# Elastic constant C11 and volume per atom of crystals with the rock-salt structure that contain chlorine

Here we compare 6 crystals with the rock-salt structure that contain chlorine. For each, the table gives the elastic constant C11 and volume per atom. These were calculated with SevenNet-0, using SevenNet 0.13.0.

| crystal | C11 (GPa) | volume per atom (Å³) |
|---|---|---|
| CsCl | 18.1 | 42.8 |
| RbCl | 26.8 | 37.8 |
| KCl | 32.4 | 32.3 |
| NaCl | 49.0 | 23.0 |
| LiCl | 66.4 | 16.9 |
| CuCl | 51.9 | 16.6 |

Crystals with a larger volume per atom mostly have a lower elastic constant C11. This is a tendency, not a strict rule. An exception appears with LiCl and CuCl. Of the two, LiCl has the larger volume per atom: 16.9 Å³ versus 16.6 Å³. Its elastic constant C11, however, is higher: 66.4 GPa versus 51.9 GPa. The range of the volume per atom runs from 16.6 Å³ for CuCl to 42.8 Å³ for CsCl. Down one group, in the series LiCl 16.9 Å³, NaCl 23.0 Å³, KCl 32.3 Å³, RbCl 37.8 Å³, CsCl 42.8 Å³, the volume per atom increases steadily.